### Results for single layers that contain tellurium: electron affinity and energy above the bulk

We calculated the electron affinity and energy above the bulk of 14 single layers that contain tellurium with rev-vdW-DF2. The runs were done in VASP 6.6.1. The table below collects the results.

\begin{tabular}{lrr}
\hline
crystal & electron affinity (eV) & energy above the bulk (J/m²) \\
\hline
Hg4TeSO8 & 5.09 & 0.45 \\
Ge4TeSe3 & 3.58 & 0.44 \\
VTe2 & 5.13 & 0.40 \\
BiSbTe3 & 4.53 & 0.37 \\
PbSb2Te4 & 4.51 & 0.37 \\
Sb4Te5Se & 4.54 & 0.36 \\
Sc2Te2Se & 5.13 & 0.36 \\
SnBiSbTe4 & 4.48 & 0.34 \\
BiSb3Te2Se4 & 4.93 & 0.34 \\
BiSb3Te6 & 4.51 & 0.32 \\
In2Te5 & 4.11 & 0.32 \\
Hf2TeSe2S & 5.03 & 0.31 \\
ScSiTe3 & 4.90 & 0.30 \\
PbPTe3 & 4.29 & 0.26 \\
\hline
\end{tabular}

Knowing the electron affinity of a crystal here does not indicate its energy above the bulk in any clear way. The electron affinity barely separates Hg4TeSO8 (5.09 eV) from Hf2TeSe2S (5.03 eV). The energy above the bulk does, with 0.45 J/m² against 0.31 J/m².